## Calculated lattice parameter b, minimum direct gap and formation energy of crystals of space group Pm that contain nitrogen

Below are the lattice parameter b, minimum direct gap and formation energy of 16 crystals of space group Pm that contain nitrogen, obtained from PBEsol calculations in SIESTA. Unlike the other columns, the mean atomic mass comes from the formula, not from the calculations.

<table>
<tr><th>crystal</th><th>mean atomic mass (u)</th><th>b (Å)</th><th>minimum direct gap (eV)</th><th>formation energy (eV/atom)</th></tr>
<tr><td>Al3BN4</td><td>18.5</td><td>2.9869</td><td>4.293</td><td>-1.4494</td></tr>
<tr><td>ScAl3N4</td><td>22.7</td><td>3.2119</td><td>3.765</td><td>-1.7029</td></tr>
<tr><td>Ti3Si3N8</td><td>24.3</td><td>3.0466</td><td>2.034</td><td>-1.4601</td></tr>
<tr><td>YAl3N4</td><td>28.2</td><td>3.2719</td><td>2.983</td><td>-1.5671</td></tr>
<tr><td>Si3Ge3N8</td><td>29.6</td><td>3.0092</td><td>3.303</td><td>-0.8006</td></tr>
<tr><td>Al3InN4</td><td>31.5</td><td>3.2099</td><td>2.112</td><td>-1.2278</td></tr>
<tr><td>Si3Ge2SnN8</td><td>32.9</td><td>3.0541</td><td>2.688</td><td>-0.6466</td></tr>
<tr><td>ScAlGa2N4</td><td>33.4</td><td>3.2473</td><td>2.772</td><td>-1.2320</td></tr>
<tr><td>Zr3Si3N8</td><td>33.6</td><td>3.1601</td><td>1.859</td><td>-1.4109</td></tr>
<tr><td>Si2Ge3SnN8</td><td>36.1</td><td>3.0918</td><td>2.232</td><td>-0.4754</td></tr>
<tr><td>V3In3N8</td><td>43.5</td><td>3.3171</td><td>1.353</td><td>-0.5038</td></tr>
<tr><td>BaCdC2S2N2Cl2</td><td>43.7</td><td>4.1176</td><td>2.572</td><td>-0.6807</td></tr>
<tr><td>BaSnC2S2N2Cl2</td><td>44.3</td><td>4.3856</td><td>2.526</td><td>-0.7356</td></tr>
<tr><td>Hf3Si3N8</td><td>52.3</td><td>3.1511</td><td>2.160</td><td>-1.4770</td></tr>
<tr><td>BaPbC2S2N2Cl2</td><td>53.2</td><td>4.4594</td><td>2.853</td><td>-0.7818</td></tr>
<tr><td>Hf5GeN8</td><td>76.9</td><td>3.4832</td><td>1.280</td><td>-1.5454</td></tr>
</table>

Ordered by lattice parameter b, the crystals fall roughly into the same order of mean atomic mass. Compared with Si2Ge3SnN8, YAl3N4 has a larger lattice parameter b (3.2719 Å against 3.0918 Å) but a lower mean atomic mass (28.2 u against 36.1 u), contrary to the trend. Averaged over the 3 crystals that contain barium, the lattice parameter b is 4.3209 Å, against 3.1724 Å for the rest. BaPbC2S2N2Cl2 has the largest lattice parameter b in the table, at 4.4594 Å, and Al3BN4 the smallest, at 2.9869 Å. Along the series Ti3Si3N8 3.0466 Å, Zr3Si3N8 3.1601 Å, Hf3Si3N8 3.1511 Å, only one element changes, moving down a group, but the lattice parameter b does not change in one direction.